Films that contain chromium: maximum atomic spin moment, mean nearest-neighbour distance and density of states near the Fermi level

For 11 films that contain chromium, the maximum atomic spin moment, mean nearest-neighbour distance and density of states near the Fermi level were calculated with PBEsol, using SIESTA 5.4.2. The results are given in the following table.

```
crystal	crystal structure	film	max. spin moment of an atom (μB)	mean nearest-neighbour distance (Å)	DOS within 0.2 eV of the Fermi level (states/eV per atom)
CrNi2S2(10-11)	–	8 Å, Cr at the surface	3.4	2.23	0.588
CrSn2(0001)	–	10 Å, Cr at the surface	3.6	2.83	0.771
CrFeNiO3(001)	–	13 Å, Cr at the surface	3.6	2.08	0.825
Cr2SO3(100)	–	9 Å, S at the surface	2.4	1.89	0.354
CrO2(100)	–	9 Å, O at the surface	2.1	1.83	0.362
Cr2SeO3(100)	–	9 Å, Se at the surface	2.3	1.93	0.400
CrWSn4(0001)	–	10 Å, W at the surface	3.0	2.80	0.691
CrMoSn4(0001)	–	10 Å, Mo at the surface	3.0	2.79	0.744
CrAg2O2(10-10)	P-3m1	10.1 Å	2.6	2.04	0.298
Cr3SbP2(001)	–	9 Å, Sb at the surface	2.4	2.35	0.740
Sr2CrO4(001)	I4/mmm	12.7 Å	1.8	2.09	0.395
```

Among these crystals, CrO2(100) had the smallest mean nearest-neighbour distance (1.83 Å) and CrSn2(0001) the largest (2.83 Å). Crystals with a larger mean nearest-neighbour distance generally also had a higher density of states near the Fermi level. This did not hold for CrWSn4(0001) and CrFeNiO3(001). The mean nearest-neighbour distance of CrWSn4(0001), 2.80 Å, exceeded that of CrFeNiO3(001), 2.08 Å, but the density of states near the Fermi level of CrWSn4(0001) was lower, at 0.691 states/eV per atom against 0.825 states/eV per atom.